Using CP2K at the LDA level, we computed the density, minimum direct gap and lattice parameter a of 7 crystals of space group Fm-3m that contain chlorine. The table collects these results. Unlike the other values, the mean atomic mass needs no calculation beyond the formula.

| crystal | density (g/cm³) | minimum direct gap (eV) | a (Å) | mean atomic mass (u) |
|---|---|---|---|---|
| K2SnCl6 | 3.0 | 1.92 | 9.6584 | 45.5 |
| Rb2SnCl6 | 3.6 | 2.02 | 9.7852 | 55.8 |
| Cs2SnCl6 | 3.9 | 2.22 | 10.0242 | 66.4 |
| K2LaAgCl6 | 3.0 | 3.39 | 10.6054 | 53.8 |
| Rb2LaAgCl6 | 3.5 | 3.56 | 10.6258 | 63.0 |
| Cs2LaAgCl6 | 4.0 | 3.63 | 10.6687 | 72.5 |
| Cs2YAgCl6 | 4.0 | 3.82 | 10.3909 | 67.5 |

The lattice parameter a ranges from 9.6584 Å for K2SnCl6 to 10.6687 Å for Cs2LaAgCl6. In most cases, the crystal with the larger lattice parameter a also has the larger minimum direct gap. A counterexample is found in Rb2LaAgCl6 and Cs2YAgCl6: 10.6258 Å against 10.3909 Å in lattice parameter a, so Rb2LaAgCl6 has the larger lattice parameter a, but 3.56 eV against 3.82 eV in minimum direct gap, so its minimum direct gap is smaller. Among the crystals that contain tin, 3 in number, the lattice parameter a averages 9.8226 Å. The other crystals average 10.5727 Å. Along K2LaAgCl6 10.6054 Å, Rb2LaAgCl6 10.6258 Å, Cs2LaAgCl6 10.6687 Å, where a single element is replaced by the next one down its group, the lattice parameter a increases steadily. A calculation like this cannot show that a crystal can be made, and some of the crystals listed have so far existed only on paper.